For 10 crystals of space group R3m that contain sulfur, the volumes per atom were calculated with CHGNet 0.3.0+D3(BJ) in the chgnet package, and the results are collected in the table. The mean atomic mass follows from the formula alone and does not come from the calculations.

\begin{tabular}{lrr}
\hline
crystal & volume per atom (Å³) & mean atomic mass (u) \\
\hline
Hg2SeS & 27.503 & 128.05 \\
Cd2SeS & 26.898 & 83.96 \\
Zn3Cd2Te2S3 & 24.916 & 77.23 \\
Ga4TeSe2S & 23.901 & 74.56 \\
InS & 26.143 & 73.44 \\
Zn2SeS & 21.068 & 60.45 \\
ZnS & 19.556 & 48.72 \\
Al2SeS & 21.702 & 41.25 \\
Mg2SeS & 23.972 & 39.91 \\
AlCuS2 & 18.041 & 38.66 \\
\hline
\end{tabular}

- Of the crystals in the table, Hg2SeS has the largest volume per atom at 27.503 Å³, and AlCuS2 has the smallest, at 18.041 Å³.
- On the whole, the mean atomic mass and the volume per atom rise together: where the mean atomic mass is higher, the volume per atom is mostly larger too.
- Zn2SeS and Mg2SeS go against this tendency. The mean atomic mass of Zn2SeS is higher (60.45 u against 39.91 u), while its volume per atom is smaller: 21.068 Å³ against 23.972 Å³.
- Along Zn2SeS 21.068 Å³, Cd2SeS 26.898 Å³, Hg2SeS 27.503 Å³, one element changes down a single group, and each step brings a larger value of the volume per atom.